## Table of minimum direct gaps for a set of crystals of two elements

The table below lists the minimum direct gaps of 10 crystals of two elements, as calculated with PBEsol in FLEUR MaX-R8.1. The geometries were not relaxed in the present calculations. They had been relaxed earlier with HSE06. Unlike the other columns, the mean atomic mass was not calculated but derived from the formula.

| crystal | structure | mean atomic mass (u) | minimum direct gap (eV) |
|---|---|---|---|
| MgS | NiAs type | 28 | 3.5 |
| MgS | zinc blende | 28 | 3.3 |
| SrO | zinc blende | 52 | 3.2 |
| Ga2O3 | R-3c | 37 | 3.0 |
| GeS2 | I-42d | 46 | 2.7 |
| Au2S | Pn-3m | 142 | 2.0 |
| SnS2 | Fd-3m | 61 | 1.3 |
| In2S3 | R-3c | 65 | 0.6 |
| CdTe | zinc blende | 120 | 0.5 |
| InP | zinc blende | 73 | 0.5 |

On the whole, mean atomic mass and minimum direct gap move in opposite directions across the table, although individual crystals depart from this. One departure from the trend concerns Au2S and In2S3. With a mean atomic mass of 142 u, Au2S lies above In2S3 at 65 u, but its minimum direct gap, 2.0 eV, is larger than that of In2S3, 0.6 eV.